### Computed outward shift of the neighbours, defect formation energy and gap between filled and empty levels for a set of point defects in crystals that contain sulfur

The 13 point defects in crystals that contain sulfur below are listed with their outward shift of the neighbours, defect formation energy and gap between filled and empty levels, computed by r2SCAN in the unnamed code.

```
crystal,crystal structure,defect,mean outward shift of neighbours (Å),defect formation energy (eV),gap between filled and empty levels (eV)
Zn2SeS,R3m,"Se vacancy, cell of 27 atoms",-0.301,3.544,2.6
Cd3Se2S,Cm,"S vacancy (site 1 of 2), cell of 35 atoms",-0.250,3.132,1.7
Zn2Cd3Te3S2,R3m,"S-on-Te antisite (next to 4 Cd), cell of 30 atoms",-0.241,-0.868,0.6
Pb4TeS3,Amm2,"Te vacancy, cell of 31 atoms",-0.174,2.065,0.2
SnPb6Se6S,R3m,"Se vacancy (site 2 of 6), cell of 41 atoms",-0.114,2.547,0.4
TaNbWSe4S2,–,"S vacancy (next to 2 Ta and 1 W), sheet, cell of 26 atoms",-0.057,3.424,0.2
Na2Cu4S3,C2/m,"Cu-on-Na antisite (13-fold site), cell of 36 atoms",-0.036,2.399,0.0
W4SeS7,–,"S vacancy (site 3 of 3), sheet, cell of 35 atoms",-0.030,3.250,1.4
Ga2In2Te5S,Cm,"Ga vacancy (site 2 of 2), cell of 29 atoms",-0.006,1.874,0.0
Li2S,antifluorite,"S vacancy, cell of 47 atoms",0.006,5.319,1.6
SnPb5Se2S4,Cmmm,"Sn-on-Se antisite (site 1 of 2), cell of 24 atoms",0.007,2.661,0.0
ZrSO,P4/nmm,"Zr vacancy, cell of 47 atoms",0.117,11.107,0.0
Rb2MnS2,Ibam,"Mn vacancy, cell of 29 atoms",0.312,2.885,0.0
```

Crystals with a larger outward shift of the neighbours tend to have a smaller gap between filled and empty levels. An exception is the S vacancy in Li2S: its outward shift of the neighbours is larger than that of the Te vacancy in Pb4TeS3 (0.006 Å against −0.174 Å), yet its gap between filled and empty levels is larger (1.6 eV against 0.2 eV). Of the crystals listed, the Mn vacancy in Rb2MnS2 has the largest outward shift of the neighbours (0.312 Å) and the Se vacancy in Zn2SeS the smallest (−0.301 Å).

All defects are taken as neutral, and their energies are for atoms exchanged with the pure elements.